Table of outward shift of the neighbours, defect formation energy, maximum gap near the Fermi level and maximum shift of a host atom for point defects in crystals that contain scandium

We calculate the outward shift of the neighbours, defect formation energy, maximum gap near the Fermi level and maximum shift of a host atom of 9 point defects in crystals that contain scandium with LDA, using Quantum ESPRESSO, and collect the results in the table below.

```
crystal	crystal structure	defect	mean outward shift of neighbours (Å)	defect formation energy (eV)	max. gap near the Fermi level (eV)	max. shift of a host atom (Å)
ScAlN2	R-3m	Al-on-Sc antisite, +2% biaxial strain in the (0001) plane, cell of 32 atoms	-0.064	1.990	0.637	0.08
YScInN3	P3m1	Y vacancy, cell of 23 atoms	0.136	8.921	1.493	0.16
ScAlInN3	P3m1	N vacancy (next to 3 Al and 3 In), cell of 23 atoms	0.033	3.022	0.922	0.14
YSc3InN5	Cm	N vacancy (next to 1 In and 5 Sc), cell of 29 atoms	0.051	3.317	0.378	0.31
Sc2GaIn2N5	R3m	N vacancy (site 2 of 5), cell of 29 atoms	0.028	3.295	1.300	0.11
Sc2AlN3	P-3m1	Al-on-Sc antisite, cell of 24 atoms	-0.062	1.893	0.490	0.08
ScNbPb2O6	Amm2	O vacancy (next to 1 Nb), cell of 29 atoms	0.280	5.656	1.510	0.75
ScZnInO4	R3m	O vacancy (next to 1 Sc and 3 Zn), cell of 27 atoms	-0.071	5.130	1.118	0.16
Y2Sc3N5	R-3m	Y vacancy, cell of 29 atoms	0.171	9.075	0.556	0.17
```

The O vacancy in ScNbPb2O6 shows the largest outward shift of the neighbours in the table, at 0.280 Å, while the O vacancy in ScZnInO4 has the smallest, at −0.071 Å. Most crystals that have a larger outward shift of the neighbours also show a larger maximum shift of a host atom. The tendency does not hold for the N vacancy in Sc2GaIn2N5 and the O vacancy in ScZnInO4. With 0.028 Å against −0.071 Å, the N vacancy in Sc2GaIn2N5 has the larger outward shift of the neighbours, yet its maximum shift of a host atom (0.11 Å) is smaller than that of the O vacancy in ScZnInO4 (0.16 Å). Averaging the outward shift of the neighbours gives −0.031 Å over the 3 crystals that contain aluminium and 0.099 Å over the others. We treat the defects as neutral and compute their energies for atom exchange with the pure elements.